Crystals of space group Pm that contain phosphorus: longitudinal speed of sound and density

This table contains calculated values of the longitudinal speed of sound and density for 8 crystals of space group Pm that contain phosphorus. The calculations were made with PET-OMat-S in UPET.

```
crystal     longitudinal speed of sound (km/s)  density (g/cm³)
In4SbAs2P                                3.851             5.19
Cu3AgP4Se4                               4.347             4.95
Ga4SbAs2P                                4.662             4.91
AlGaIn4P6                                5.149             4.20
AlGa2TlP4                                5.171             4.56
Al4SbAs2P                                5.645             3.50
FeNiP                                    6.457             7.30
MnNiB2P2                                 7.239             5.10
```

Among the crystals listed, the longitudinal speed of sound is highest for MnNiB2P2 at 7.239 km/s and lowest for In4SbAs2P at 3.851 km/s. No systematic connection between the density and the longitudinal speed of sound can be made out from the values listed. Despite almost equal values of density, 5.19 g/cm³ for In4SbAs2P and 5.10 g/cm³ for MnNiB2P2, the longitudinal speed of sound is 3.851 km/s for the one and 7.239 km/s for the other. Replacing one element by the next in its group gives the series Al4SbAs2P 5.645 km/s, Ga4SbAs2P 4.662 km/s, In4SbAs2P 3.851 km/s. The longitudinal speed of sound decreases throughout. Averaged over the 3 crystals that contain antimony, the longitudinal speed of sound is 4.719 km/s. Over the other crystals it is 5.673 km/s.